We calculated the band gaps of 8 crystals of four elements with mBJ, using VASP 6.6.1, and collect the results in the table below. Prior to these calculations, the crystal structures were relaxed with PBEsol. The mean atomic mass is included for reference and is fixed by the formula, independent of the calculations.

```
crystal     structure  mean atomic mass (u)  band gap (eV)
InCdSbS4          I-4                  68.2            1.3
Cr4AlCuSe8      F-43m                  66.4            0.4
Cu2ZnSnS4         I-4                  54.9            0.7
Mg2ZnCdO4        P4mm                  36.3            2.5
GaInSbP            Pm                  84.3            0.5
SrTi2GeO6      P4/mmm                  35.2            2.9
Sc2Al3GaN6         Cm                  27.1            2.5
GeBiSbS4        I-4m2                  75.9            0.0
```

With a band gap of 2.9 eV, SrTi2GeO6 stands at the upper end of the range, while GeBiSbS4, at 0.0 eV, marks the lower end. The band gap and the mean atomic mass are inversely correlated: where the band gap is larger, the mean atomic mass is usually lower. Comparing InCdSbS4 and Cr4AlCuSe8 shows a deviation from this behaviour, since InCdSbS4 combines a larger band gap (1.3 eV against 0.4 eV) with a mean atomic mass that is higher (68.2 u against 66.4 u). The 3 crystals that contain antimony have a mean band gap of 0.6 eV, compared with 1.8 eV for the remaining crystals.